This table holds density of states near the Fermi level and net spin moment per atom of 15 crystals of three elements. None of it is measured. I calculated everything with LDA in SIESTA. Structural relaxation was done separately, with PBE.

```json
[
  {"crystal": "Fe2CoPd", "structure": "P4/mmm", "DOS within 0.2 eV of the Fermi level (states/eV per atom)": 0.769, "net moment per atom (μB)": 1.9},
  {"crystal": "MnNiO2", "structure": "P4/mmm", "DOS within 0.2 eV of the Fermi level (states/eV per atom)": 0.735, "net moment per atom (μB)": 1.3},
  {"crystal": "HfCr2N3", "structure": "I4/mmm", "DOS within 0.2 eV of the Fermi level (states/eV per atom)": 0.484, "net moment per atom (μB)": 0.9},
  {"crystal": "Al3FeCo4", "structure": "Im-3m", "DOS within 0.2 eV of the Fermi level (states/eV per atom)": 0.441, "net moment per atom (μB)": 0.6},
  {"crystal": "FeCuP", "structure": "P-62m", "DOS within 0.2 eV of the Fermi level (states/eV per atom)": 0.574, "net moment per atom (μB)": 0.6},
  {"crystal": "Cr2MoSn6", "structure": "C222", "DOS within 0.2 eV of the Fermi level (states/eV per atom)": 0.757, "net moment per atom (μB)": 0.6},
  {"crystal": "Al5Co3Rh2", "structure": "P-6m2", "DOS within 0.2 eV of the Fermi level (states/eV per atom)": 0.920, "net moment per atom (μB)": 0.5},
  {"crystal": "VInO3", "structure": "R32", "DOS within 0.2 eV of the Fermi level (states/eV per atom)": 0.490, "net moment per atom (μB)": 0.4},
  {"crystal": "VCrO3", "structure": "R3c", "DOS within 0.2 eV of the Fermi level (states/eV per atom)": 0.508, "net moment per atom (μB)": 0.2},
  {"crystal": "SrVS3", "structure": "P6_3/mmc", "DOS within 0.2 eV of the Fermi level (states/eV per atom)": 0.726, "net moment per atom (μB)": 0.1},
  {"crystal": "Al2Ni3Pt3", "structure": "Pmmm", "DOS within 0.2 eV of the Fermi level (states/eV per atom)": 0.907, "net moment per atom (μB)": 0.1},
  {"crystal": "MgOsO3", "structure": "R-3", "DOS within 0.2 eV of the Fermi level (states/eV per atom)": 0.760, "net moment per atom (μB)": 0.0},
  {"crystal": "Al3CoN", "structure": "R3m", "DOS within 0.2 eV of the Fermi level (states/eV per atom)": 0.738, "net moment per atom (μB)": 0.0},
  {"crystal": "TaRuC2", "structure": "P4/mmm", "DOS within 0.2 eV of the Fermi level (states/eV per atom)": 0.808, "net moment per atom (μB)": 0.0},
  {"crystal": "Al2CoCu", "structure": "P4/mmm", "DOS within 0.2 eV of the Fermi level (states/eV per atom)": 0.528, "net moment per atom (μB)": 0.0}
]
```

MnNiO2 and Al3CoN have nearly the same density of states near the Fermi level, 0.735 states/eV per atom and 0.738 states/eV per atom, but clearly different net spin moments per atom: 1.3 μB and 0.0 μB. The net spin moment per atom does not track the density of states near the Fermi level here, as far as I can see. The 3 crystals that contain iron have a mean net spin moment per atom of 1.0 μB. The others average 0.3 μB.